Overview of Young's modulus, longitudinal speed of sound, formation energy and effective hole mass for crystals of space group F-43m

The table below lists the Young's modulus, longitudinal speed of sound, formation energy and effective hole mass of 14 crystals of space group F-43m, all calculated with PBEsol in Quantum ESPRESSO.

```
crystal     Young's modulus (GPa)  longitudinal speed of sound (km/s)  formation energy (eV/atom)  hole mass (mₑ)
TiSi5N8                    443.99                                11.3                       −1.15             0.8
Si4GePbN8                  393.79                                 8.6                       −0.61             0.8
HfSi5N8                    363.71                                 9.1                       −1.11             1.4
HfSi4GeN8                  358.10                                 8.7                       −1.00             1.3
ZrSi4GeN8                  346.11                                 9.5                       −0.97             1.6
LiTiAlPd                   192.80                                 6.4                       −0.60             1.2
LiHfAlPd                   188.14                                 5.2                       −0.63             0.6
LiZrAlPd                   177.81                                 5.9                       −0.65             0.9
Sc4ZnCdO8                  169.69                                 7.2                       −2.95             0.9
MgZnAl4Se8                  81.16                                 5.0                       −0.87             0.6
Y4MgZnS8                    69.50                                 5.4                       −1.83             0.6
MgZnAl4Te8                  56.83                                 4.0                       −0.42             0.4
CsKNaAlH6                   49.28                                 4.5                       −0.28             1.0
CsKB6H6                     15.25                                 3.3                       −0.29             3.4
```

On the whole, the longitudinal speed of sound and the Young's modulus go up together: a higher longitudinal speed of sound tends to come with a higher Young's modulus. The trend breaks for ZrSi4GeN8 and Si4GePbN8. ZrSi4GeN8 has a longitudinal speed of sound of 9.5 km/s and Si4GePbN8 one of 8.6 km/s, yet the Young's modulus is 346.11 GPa for ZrSi4GeN8 and 393.79 GPa for Si4GePbN8, so lower for ZrSi4GeN8. Down the group, the Young's modulus moves back and forth rather than steadily: LiTiAlPd 192.80 GPa, LiZrAlPd 177.81 GPa, LiHfAlPd 188.14 GPa.